Using VASP at the PBE+U level, I obtained the formation energy and maximum atomic spin moment for 11 crystals of space group C2/m, as tabulated below. Unlike the other columns, the mean atomic mass requires no calculation and is derived from the formula alone.

```
crystal,mean atomic mass (u),formation energy (eV/atom),max. spin moment of an atom (μB)
Ti2MnAgF11,31.2,-3.24,4.7
Mn5Cr2SbO12,34.6,-1.98,4.0
Li4Mn2Cu2O7,25.1,-1.76,3.8
K3Fe2SbO6,37.2,-1.78,3.8
Li2MnO3,19.5,-2.20,3.1
Sr2CoSbO6,45.2,-2.38,3.1
K2Co2Sb2O7,42.4,-1.66,2.9
Ba3Nb2CoO9,53.4,-3.06,2.7
Na2Nb4Co2O13,35.4,-2.60,2.7
K2V2O3F2,29.6,-2.54,1.8
K4VNi2O6,32.4,-1.56,0.9
```

Within this table, the mean atomic mass and the maximum atomic spin moment appear to be unrelated. The 4 crystals that contain manganese have a mean maximum atomic spin moment of 3.9 μB, against 2.6 μB for the rest. The maximum atomic spin moment ranges from 0.9 μB for K4VNi2O6 to 4.7 μB for Ti2MnAgF11.